Calculated density and volume per atom for crystals of four elements

Table of density and volume per atom for 8 crystals of four elements. The calculations were done in the chgnet package with CHGNet 0.3.0. For the mean atomic mass, the formula is all we need, so it isn't a result of the calculations.

| crystal | structure | density (g/cm³) | mean atomic mass (u) | volume per atom (Å³) |
|---|---|---|---|---|
| HfTiTaN3 | P-3m1 | 11.62 | 75 | 10.7 |
| KHf2FeO6 | Amm2 | 6.46 | 55 | 14.1 |
| BaSrPdO3 | Imm2 | 6.18 | 63 | 17.0 |
| BaSrCuO3 | Imm2 | 5.72 | 56 | 16.3 |
| Sr2TiSnO6 | I4/m | 5.61 | 44 | 13.0 |
| Li4ZnIn2Co | R3m | 5.04 | 48 | 15.7 |
| AlGa3Sb3As | Amm2 | 5.01 | 85 | 28.0 |
| Li2VCuS4 | P-42m | 2.28 | 32 | 23.3 |

In most cases the crystal with the higher density has the smaller volume per atom. Compare BaSrPdO3 with Sr2TiSnO6: density is 6.18 g/cm³ and 5.61 g/cm³, volume per atom is 17.0 Å³ and 13.0 Å³. So BaSrPdO3 has the higher density but the larger volume per atom. BaSrPdO3 ends up denser than Sr2TiSnO6 even with more volume per atom. This is down to atomic mass, which averages 63 u for BaSrPdO3 and 44 u for Sr2TiSnO6. The volume per atom of AlGa3Sb3As is largest in the table at 28.0 Å³, while that of HfTiTaN3 is smallest at 10.7 Å³. The density of Li4ZnIn2Co (5.04 g/cm³) is almost that of AlGa3Sb3As (5.01 g/cm³), while the volume per atom is 15.7 Å³ for Li4ZnIn2Co and 28.0 Å³ for AlGa3Sb3As.